Maximum gap near the Fermi level and maximum atomic spin moment of point defects in crystals that contain titanium

These are calculated values, not measured ones: maximum gap near the Fermi level and maximum atomic spin moment for 8 point defects in crystals that contain titanium, computed with mBJ using VASP 6.6.1. Before these calculations, the structures had been relaxed with PBE.

```json
[
  {"crystal": "TiSnPb2O6", "crystal structure": "I4mm", "defect": "16.7% F", "max. gap near the Fermi level (eV)": 1.78, "max. spin moment of an atom (μB)": 0.382},
  {"crystal": "TiSiO4", "crystal structure": "Cmmm", "defect": "Ti vacancy, cell of 23 atoms", "max. gap near the Fermi level (eV)": 1.19, "max. spin moment of an atom (μB)": 0.711},
  {"crystal": "TiMoBi2O8", "crystal structure": "C2", "defect": "O vacancy (site 2 of 4), cell of 23 atoms", "max. gap near the Fermi level (eV)": 1.41, "max. spin moment of an atom (μB)": 0.805},
  {"crystal": "Mg2TiGeO6", "crystal structure": "R3", "defect": "F interstitial, cell of 41 atoms", "max. gap near the Fermi level (eV)": 3.90, "max. spin moment of an atom (μB)": 0.211},
  {"crystal": "Zr3TiO8", "crystal structure": "I-42m", "defect": "Li interstitial, cell of 25 atoms", "max. gap near the Fermi level (eV)": 3.42, "max. spin moment of an atom (μB)": 0.860},
  {"crystal": "SrTiO3", "crystal structure": "cubic perovskite", "defect": "25% V", "max. gap near the Fermi level (eV)": 1.88, "max. spin moment of an atom (μB)": 0.808},
  {"crystal": "PbTiO3", "crystal structure": "P4mm", "defect": "25% Sb", "max. gap near the Fermi level (eV)": 2.26, "max. spin moment of an atom (μB)": 0.257},
  {"crystal": "Ba2ZrTiO6", "crystal structure": "Fm-3m", "defect": "16.7% N", "max. gap near the Fermi level (eV)": 1.04, "max. spin moment of an atom (μB)": 0.739}
]
```

I could not find a consistent link between the maximum atomic spin moment and the maximum gap near the Fermi level in these data. The extremes of the maximum gap near the Fermi level are the F interstitial in Mg2TiGeO6 at 3.90 eV and Ba2ZrTiO6 with 16.7% N at 1.04 eV.